**Table of transverse speed of sound and density of states near the Fermi level for crystals that contain niobium**

The table lists the transverse speed of sound and density of states near the Fermi level of 7 crystals that contain niobium. All values were calculated with PBEsol in the unnamed code.

```
crystal,transverse speed of sound (km/s),DOS within 0.2 eV of the Fermi level (states/eV per atom)
Nb3Cu (Cmmm),2.385,0.8
ZrNbC (R3m),2.464,0.7
NbAl5Pt2 (I4/mmm),2.815,0.4
TiNb2SiC4 (P3m1),3.106,0.4
Ba2TiNbO6 (P4/mmm),4.113,0.2
NbN (NiAs type),4.998,0.2
NbMo3N4 (P-6m2),5.103,0.3
```

The transverse speed of sound and the density of states near the Fermi level tend to move in opposite directions. Where the transverse speed of sound is higher, the density of states near the Fermi level is mostly lower. Compare NbMo3N4 with Ba2TiNbO6. The transverse speed of sound is higher for NbMo3N4 (5.103 km/s) than for Ba2TiNbO6 (4.113 km/s). Still, the density of states near the Fermi level of NbMo3N4 is higher, at 0.3 states/eV per atom against 0.2 states/eV per atom.